## The layer spacing, mean nearest-neighbour distance and density of states near the Fermi level of sheets that contain tin

Calculations with PBE+D3(BJ), run in VASP 6.6.1, supply the layer spacing, mean nearest-neighbour distance and density of states near the Fermi level of the 11 sheets that contain tin in the table.

| crystal | form | layer spacing (Å) | mean nearest-neighbour distance (Å) | DOS within 0.2 eV of the Fermi level (states/eV per atom) |
|---|---|---|---|---|
| HfTaSn2S8 | 2 layers | 5.7807 | 2.5076 | 0.15 |
| HfSnSe2S2 | 2 layers | 5.9796 | 2.6075 | 0.17 |
| TiSnSeS3 | 2 layers | 5.8049 | 2.4896 | 0.20 |
| ZrSnSe4 | 2 layers | 6.0981 | 2.6944 | 0.22 |
| HfSnSe4 | 3 layers | 6.1176 | 2.6865 | 0.23 |
| TiSnSe4 | 3 layers | 5.9698 | 2.5929 | 0.26 |
| CdSnS3 | 2 layers | 8.5480 | 2.5655 | 0.26 |
| Zn2Sn2Te3Se3 | 2 layers | 7.1537 | 2.5966 | 0.35 |
| CdGe2SnTe2 | 2 layers | 12.0000 | 2.6967 | 0.35 |
| NbSnS4 | 2 layers | 5.6521 | 2.4725 | 0.44 |
| Mo3SnTe8 | 2 layers | 13.8908 | 2.7764 | 0.47 |

Crystals with a larger mean nearest-neighbour distance tend to have a larger layer spacing as well. One exception involves HfSnSe2S2 and CdSnS3. Although HfSnSe2S2 has the larger mean nearest-neighbour distance, with 2.6075 Å against 2.5655 Å, its layer spacing of 5.9796 Å is smaller than that of CdSnS3, 8.5480 Å. With almost equal mean nearest-neighbour distance (2.6944 Å for ZrSnSe4, 2.6967 Å for CdGe2SnTe2), the two crystals still reach quite different values of layer spacing, 6.0981 Å and 12.0000 Å.